# The calculated elastic constant C12, volume per atom, elastic constant C13 and Young's modulus of a set of crystals of space group P-4m2

The table brings together 7 crystals of space group P-4m2 and their elastic constant C12, volume per atom, elastic constant C13 and Young's modulus, every figure the result of a calculation with PET-OMat-S, run in UPET.

| crystal | C12 (GPa) | volume per atom (Å³) | C13 (GPa) | Young's modulus (GPa) |
|---|---|---|---|---|
| TiNb3Co8 | 107 | 12.54 | 139.9 | 276 |
| Fe3Co3Pt2 | 140 | 12.56 | 124.5 | 199 |
| Zr2CuAgSi4 | 115 | 16.33 | 76.5 | 184 |
| Ti3V3Tl2C2 | 103 | 14.51 | 107.4 | 144 |
| Sc2Pd3Ru3C2 | 131 | 14.05 | 130.1 | 140 |
| MnAl2ReSn2 | 65 | 18.42 | 60.2 | 131 |
| SiGe2Pb | 29 | 27.16 | 35.8 | 63 |

Where the elastic constant C13 is higher, the volume per atom is usually smaller. The comparison of Sc2Pd3Ru3C2 with Fe3Co3Pt2 goes against the trend. With 130.1 GPa to 124.5 GPa, Sc2Pd3Ru3C2 has the higher elastic constant C13, but with 14.05 Å³ to 12.56 Å³, its volume per atom is the larger of the two. For volume per atom, SiGe2Pb sits at the upper end of the table with 27.16 Å³ and TiNb3Co8 at the lower end with 12.54 Å³.